The table below lists the calculated surface energy and electron affinity of 6 films with (010) faces. All values were obtained with PW91 in SIESTA 5.4.2.

```
crystal        crystal structure    film  surface energy (J/m²)  electron affinity (eV)
Au2O3(010)                  Fdd2  13.0 Å                  1.233                     6.3
TaInO4(010)                 P2/c   5.8 Å                  0.740                     4.6
CuSbS2(010)                 Pnma   9.6 Å                  0.330                     4.3
GaIn2Sb3(010)               Imm2   6.9 Å                  0.443                     4.3
YTaO4(010)                  P2/c  10.8 Å                  0.680                     3.3
BaSbBr(010)                 Fdd2  10.2 Å                  0.282                     3.2
```

There is a general tendency for the electron affinity to be larger in crystals whose surface energy is higher. Not every pair follows the rule. For YTaO4(010) the surface energy is 0.680 J/m² and for CuSbS2(010) it is 0.330 J/m², yet the electron affinity of YTaO4(010) (3.3 eV) is smaller than that of CuSbS2(010) (4.3 eV).